This log entry collects the mean nearest-neighbour distance and formation energy of 18 crystals of space group C2/m, calculated at the SevenNet-0 level in SevenNet. The mean atomic mass follows from the formula alone and is not an output of the runs.

| crystal | mean atomic mass (u) | mean nearest-neighbour distance (Å) | formation energy (eV/atom) |
|---|---|---|---|
| Si2Ge | 43 | 2.384 | -0.015 |
| Si3Ge2 | 46 | 2.388 | -0.016 |
| TaSb2 | 141 | 2.887 | -0.150 |
| Zr6CuAu2 | 112 | 2.964 | -0.312 |
| Ta8Nb2C5 | 113 | 2.193 | -0.611 |
| Ba2Na4SrCaBi4 | 111 | 3.256 | -0.716 |
| Li2VFeS4 | 31 | 2.388 | -0.894 |
| Ti2FeS4 | 40 | 2.350 | -1.156 |
| Ba2CuAg3O4 | 73 | 2.125 | -1.228 |
| SiGePb2O8 | 54 | 1.893 | -1.345 |
| CdSnO3 | 56 | 2.070 | -1.386 |
| Ba4Mg2P3Cl3 | 66 | 2.810 | -1.456 |
| Ti6AlN7 | 29 | 2.079 | -1.672 |
| ZrSi2GeO8 | 29 | 1.835 | -2.441 |
| Mg5ZnO6 | 24 | 2.123 | -2.501 |
| HfCdO3 | 68 | 2.078 | -2.504 |
| Ti3SiO8 | 25 | 1.865 | -2.916 |
| La4AlCuO8 | 55 | 2.095 | -2.968 |

- Looking down the formation energy column, the values run from -2.968 eV/atom for La4AlCuO8 to -0.015 eV/atom for Si2Ge.
- There is a general tendency for a higher formation energy to come with a larger mean nearest-neighbour distance.
- Compared with Ba2Na4SrCaBi4, Si2Ge has a higher formation energy, -0.015 eV/atom against -0.716 eV/atom, and nevertheless a smaller mean nearest-neighbour distance, 2.384 Å against 3.256 Å.